Below are the calculated transverse speed of sound and shear modulus of 20 crystals of four elements. All values were obtained with PBEsol in the unnamed code.

```
crystal,transverse speed of sound (km/s),shear modulus (GPa)
GaInAg2S4 (I-4),2.0,18.8
GaCd2AgS4 (I-42m),2.0,19.6
NaH3SeO5 (Cc),2.1,11.6
Zn3HgSeS3 (P3m1),2.2,26.6
IrRuSiGe (P4mm),2.3,61.9
Sn3PbSeS3 (Imma),2.3,31.7
Ba6NO3F2 (C2/m),2.3,31.3
Ga3In3SbAs5 (Cm),2.3,30.4
Cu2GeTeS2 (Imm2),2.4,31.6
Zr2TaWN2 (P4mm),2.5,67.2
Ca3Ag3SbAs2 (P-62m),2.5,39.4
AlGa2In3P6 (P31m),3.0,38.5
Ba2FePbO6 (Fm-3m),3.1,72.0
TaWMoN3 (P3m1),3.7,185.8
Mg4HfSiO8 (F-43m),3.8,70.9
AlGaInN3 (Cm),3.9,88.1
V3WSi2C2 (P3m1),4.0,122.0
Nb2W2CN3 (P3m1),4.5,245.1
HfTi2C2N (P-3m1),4.9,199.9
Sc3AlInN5 (R3m),5.0,131.0
```

Crystals with a higher shear modulus tend to have a higher transverse speed of sound. The tendency does not hold for IrRuSiGe and Cu2GeTeS2. Although IrRuSiGe has the higher shear modulus, 61.9 GPa compared with 31.6 GPa, its transverse speed of sound of 2.3 km/s is lower than the 2.4 km/s of Cu2GeTeS2. The tendency also fails for TaWMoN3 relative to AlGaInN3. With a higher shear modulus of 185.8 GPa compared with 88.1 GPa, TaWMoN3 nevertheless shows a lower transverse speed of sound, 3.7 km/s against 3.9 km/s.